Below are the minimum direct gap and electron affinity of 9 sheets that contain tin. The calculations used r2SCAN as implemented in VASP 6.6.1. Structure relaxation was done separately, with PBE, before these runs.

| crystal | minimum direct gap (eV) | electron affinity (eV) |
|---|---|---|
| SnO | 3.61 | 2.3 |
| CdSnCl4 | 3.81 | 3.7 |
| SnPbCl4 | 3.26 | 4.2 |
| Sn2BrN | 0.94 | 4.8 |
| HgSnBr6 | 2.25 | 5.2 |
| SiSnF8 | 5.08 | 6.1 |
| ZrSnS4 | 1.20 | 6.3 |
| TiSnS4 | 1.02 | 6.4 |
| GeSnF8 | 4.73 | 6.5 |

No clear trend links the minimum direct gap to the electron affinity across these crystals. The electron affinity is largest for GeSnF8, at 6.5 eV, and smallest for SnO, at 2.3 eV.